### Maximum zone-centre phonon frequency without LO shift, c-axis thermal expansion coefficient at 300 K and Debye temperature of selected crystals of space group I4/mmm

Calculated values of maximum zone-centre phonon frequency without LO shift, c-axis thermal expansion coefficient at 300 K and Debye temperature are tabulated for 15 crystals of space group I4/mmm. The method is PET-OMAD-S and the program UPET.

| crystal | max. phonon at Γ, no LO shift (cm⁻¹) | c-axis thermal expansion coefficient at 300 K (×10⁻⁶/K) | elastic Debye temperature (K) |
|---|---|---|---|
| BaO2 | 885.1 | 9.0 | 341 |
| Na2HgO2 | 624.5 | 20.8 | 287 |
| K2HgO2 | 621.8 | 13.2 | 208 |
| Rb2HgO2 | 614.4 | 12.5 | 172 |
| Sc3AlN4 | 612.6 | 6.3 | 924 |
| Cs2HgO2 | 605.5 | 6.8 | 141 |
| Sc3GaN4 | 575.6 | 11.2 | 805 |
| BePd2 | 450.1 | 13.7 | 385 |
| MoSi2 | 411.5 | 7.4 | 694 |
| W2Mo | 247.7 | 5.3 | 348 |
| Ca2As | 239.5 | 7.8 | 344 |
| Ca2Sb | 223.7 | 6.1 | 284 |
| TaGa3 | 217.7 | 17.7 | 312 |
| BaCu2Se2 | 175.3 | −4.5 | 227 |
| Hf2Cd | 140.8 | 40.7 | 218 |

Of all the entries, Hf2Cd has the largest c-axis thermal expansion coefficient at 300 K, at 40.7 ×10⁻⁶/K. The smallest is that of BaCu2Se2, at -4.5 ×10⁻⁶/K. The c-axis thermal expansion coefficient at 300 K does not follow the maximum zone-centre phonon frequency without LO shift in any evident way in these data. Along Na2HgO2 20.8 ×10⁻⁶/K, K2HgO2 13.2 ×10⁻⁶/K, Rb2HgO2 12.5 ×10⁻⁶/K, Cs2HgO2 6.8 ×10⁻⁶/K, where one element moves down its group, the c-axis thermal expansion coefficient at 300 K falls throughout.